We look at 8 crystals of space group R-3m in this table. The Fermi velocity and density of states near the Fermi level were calculated with PBE, using CP2K. The structures used here come from an earlier relaxation with PBEsol. The column for mean atomic mass needs no calculation. The formula gives it directly.

```json
[
  {"crystal": "Mo2N", "mean atomic mass (u)": 69, "mean Fermi velocity (×10⁵ m/s)": 4.2, "DOS within 0.2 eV of the Fermi level (states/eV per atom)": 0.56},
  {"crystal": "CoRh", "mean atomic mass (u)": 81, "mean Fermi velocity (×10⁵ m/s)": 3.6, "DOS within 0.2 eV of the Fermi level (states/eV per atom)": 1.21},
  {"crystal": "TaInO2", "mean atomic mass (u)": 82, "mean Fermi velocity (×10⁵ m/s)": 6.0, "DOS within 0.2 eV of the Fermi level (states/eV per atom)": 0.44},
  {"crystal": "Cu3Pt", "mean atomic mass (u)": 96, "mean Fermi velocity (×10⁵ m/s)": 8.5, "DOS within 0.2 eV of the Fermi level (states/eV per atom)": 0.34},
  {"crystal": "Pd3Pt", "mean atomic mass (u)": 129, "mean Fermi velocity (×10⁵ m/s)": 3.1, "DOS within 0.2 eV of the Fermi level (states/eV per atom)": 1.93},
  {"crystal": "WMo", "mean atomic mass (u)": 140, "mean Fermi velocity (×10⁵ m/s)": 6.7, "DOS within 0.2 eV of the Fermi level (states/eV per atom)": 0.76},
  {"crystal": "Lu2BiP", "mean atomic mass (u)": 147, "mean Fermi velocity (×10⁵ m/s)": 5.6, "DOS within 0.2 eV of the Fermi level (states/eV per atom)": 0.32},
  {"crystal": "HgPbTe2", "mean atomic mass (u)": 166, "mean Fermi velocity (×10⁵ m/s)": 7.3, "DOS within 0.2 eV of the Fermi level (states/eV per atom)": 0.35}
]
```

The density of states near the Fermi level and the Fermi velocity mostly move in opposite directions here. Where the density of states near the Fermi level is higher, the Fermi velocity is usually lower. Take WMo and Lu2BiP. The density of states near the Fermi level of WMo is higher, 0.76 states/eV per atom against 0.32 states/eV per atom. But its Fermi velocity is higher, 6.7 ×10⁵ m/s against 5.6 ×10⁵ m/s. The Fermi velocity spans a range from 3.1 ×10⁵ m/s for Pd3Pt to 8.5 ×10⁵ m/s for Cu3Pt.